Listed here are 6 crystals of space group P2_1/c that contain silicon with their volume per atom and lattice parameter c. The values were calculated with PET-MAD-S 1.6, using UPET.

| crystal | volume per atom (Å³) | c (Å) |
|---|---|---|
| ZrHfSi2 | 17.31 | 6.450 |
| TiSiGe | 14.83 | 6.027 |
| RhSi | 13.25 | 5.602 |
| ZnSiN2 | 10.82 | 5.258 |
| SnSiO4 | 9.77 | 5.273 |
| SiGeO4 | 8.54 | 5.103 |

On the whole, the volume per atom is larger where the lattice parameter c is larger. One exception is SnSiO4: its lattice parameter c of 5.273 Å is larger than the 5.258 Å of ZnSiN2, but its volume per atom, 9.77 Å³, is smaller than that of ZnSiN2, 10.82 Å³. The volume per atom is largest for ZrHfSi2 and smallest for SiGeO4, the two values being 17.31 Å³ and 8.54 Å³.